For 19 crystals of space group P-43m we list here the Young's modulus and volume per atom, which were obtained from calculations with LDA, carried out in CP2K.

```
crystal,Young's modulus (GPa),volume per atom (Å³)
SnC7,587.3,7.71
Si5C3,307.0,12.15
Al4PN3,227.1,12.28
B4Sb3As,233.8,16.36
Ga4P3N,153.0,17.31
Ge7C,148.8,18.85
Sn5C3,133.9,19.07
Zn4SeS3,93.7,19.45
Ga3InP4,122.2,20.95
Ga4As3P,120.3,21.55
Si3Ge4Sn,131.3,22.08
Ge7Sn,115.6,23.19
GaIn3P4,97.5,23.52
Si5Sn3,116.3,24.14
Ga4Sb3P,93.2,25.59
In4SbP3,74.6,26.97
Ga3InSb4,74.4,29.28
In4Sb3P,62.5,31.35
Rb4TiSe4,22.3,33.40
```

The volume per atom broadly moves against the Young's modulus, so that crystals whose Young's modulus is higher tend to have a volume per atom that is smaller. Compare Si3Ge4Sn and Zn4SeS3. Although the Young's modulus of Si3Ge4Sn is higher (131.3 GPa against 93.7 GPa), its volume per atom (22.08 Å³) is larger than the 19.45 Å³ of Zn4SeS3.